**Calculated volume per atom, density and band gap of crystals of space group P2_1/c**

Listed below are 15 crystals of space group P2_1/c together with their volume per atom, density and band gap. These values were obtained from calculations with PBEsol performed in VASP. Unlike the other columns, the mean atomic mass was derived from the formula of each crystal rather than calculated.

```
crystal   mean atomic mass (u)  volume per atom (Å³)  density (g/cm³)  band gap (eV)
PdPtTe4                    135                 23.78             9.45          0.000
CsSb                       127                 45.58             4.64          0.527
NiPtAs4                     92                 16.73             9.15          0.000
CsGaSe3                     88                 31.55             4.63          1.611
ZrSe2                       83                 22.72             6.07          0.156
CsBSe3                      76                 28.33             4.46          1.592
CrPbO4                      54                 14.44             6.19          1.668
ZrS2                        52                 19.87             4.33          0.485
La2YScO6                    51                 14.01             6.02          4.176
TiIrO4                      51                 10.56             7.97          0.000
HfTiO4                      48                 11.32             7.10          2.150
ZrO2                        41                 11.65             5.86          3.573
CsHSeO4                     40                 17.49             3.76          3.860
MoO3                        36                 13.39             4.46          1.335
Na2PdF4                     33                 13.85             3.91          1.117
```

On the whole, the mean atomic mass increased with the volume per atom, so that crystals with a larger volume per atom mostly had a higher mean atomic mass. This did not hold for Na2PdF4 and TiIrO4. The volume per atom of Na2PdF4, 13.85 Å³, exceeded that of TiIrO4, 10.56 Å³, but the mean atomic mass of Na2PdF4 was lower, at 33 u against 51 u. The series ZrO2 11.65 Å³, ZrS2 19.87 Å³, ZrSe2 22.72 Å³ showed a volume per atom that rose with each step down the group.